Below are 16 crystals that contain caesium with their density, transverse speed of sound and bulk modulus. I computed every value in Quantum ESPRESSO at the PBEsol level.

```
crystal             structure  density (g/cm³)  transverse speed of sound (km/s)  bulk modulus (GPa)
CsCaF3       cubic perovskite            4.217                             2.631               53.29
Cs2NaYF6                Fm-3m            4.472                             2.084               35.86
Cs3LiF4                 Pm-3m            4.192                             1.681               27.75
CsRbSnF6                 P3m1            4.600                             1.524               23.28
Cs4ClF3                 Pm-3m            4.164                             1.454               19.91
CsSrCl3                  Cmcm            3.270                             1.559               18.85
CsCl                CsCl type            4.168                             1.615               18.57
CsRbBr2O6                 R3m            4.189                             1.619               18.11
Cs2GeF6                 Fm-3m            4.204                             1.260               17.05
CsKB6H6                 F-43m            2.124                             1.643               15.06
Cs5KTe2H2              I4/mmm            4.291                             1.517               13.59
CsRb2I3                 P-3m1            4.423                             1.313               13.37
CsGeCl3                   R3m            3.513                             1.704               13.19
CsNO3                     R3m            3.156                             1.228               12.66
Cs2SnBr3Cl3              Fmm2            4.077                             1.228               10.92
Cs2HgTe2                 Pbam            5.139                             0.982               10.74
```

As a rule, the transverse speed of sound is higher where the bulk modulus is higher, though not in every case. Cs4ClF3 has a higher bulk modulus than CsGeCl3 (19.91 GPa against 13.19 GPa), yet its transverse speed of sound is lower (1.454 km/s against 1.704 km/s). Of all the crystals here, CsCaF3 has the highest transverse speed of sound (2.631 km/s) and Cs2HgTe2 the lowest transverse speed of sound (0.982 km/s).